# Calculated effective electron mass and band gap, crystals that contain sulfur

Below: effective electron mass and band gap for 12 crystals that contain sulfur, as calculated with r2SCAN+D4 in VASP. Before these runs, the structures had been relaxed using PBEsol.

| crystal | electron mass (mₑ) | band gap (eV) |
|---|---|---|
| K5Na3S4 (P-43m) | 0.4 | 2.827 |
| Mg4Te2SeS (Cm) | 0.3 | 2.491 |
| Mg4Te2SeS (P1) | 0.3 | 2.618 |
| NaBiSeS (R3m) | 0.2 | 1.694 |
| AlInS3 (R32) | 0.2 | 2.215 |
| Li6HS2I (C2) | 0.5 | 3.583 |
| AlGaIn2S6 (R3) | 0.1 | 1.565 |
| MgS (P6_3mc) | 0.3 | 4.162 |
| Zn2Cd3Se2S3 (Cm) | 0.1 | 1.590 |
| LiBePS4 (I-4) | 1.2 | 3.054 |
| K7NaS4 (P-43m) | 0.4 | 2.770 |
| K3Na5S4 (P-43m) | 0.3 | 2.922 |

Crystals with a larger effective electron mass mostly had a larger band gap as well. One case ran the other way: K5Na3S4, with the larger effective electron mass (0.4 mₑ against 0.3 mₑ for MgS), had a band gap of 2.827 eV, smaller than the 4.162 eV of MgS. The comparison of K7NaS4 with K3Na5S4 likewise gave an exception. With 0.4 mₑ, K7NaS4 had the larger effective electron mass (0.3 mₑ for K3Na5S4), but its band gap (2.770 eV) was smaller than that of K3Na5S4 (2.922 eV). The largest band gap in the table was found for MgS, at 4.162 eV. The smallest band gap was that of AlGaIn2S6, at 1.565 eV. For the 4 crystals that contain selenium, the mean band gap came to 2.098 eV. For the remaining crystals it came to 2.887 eV.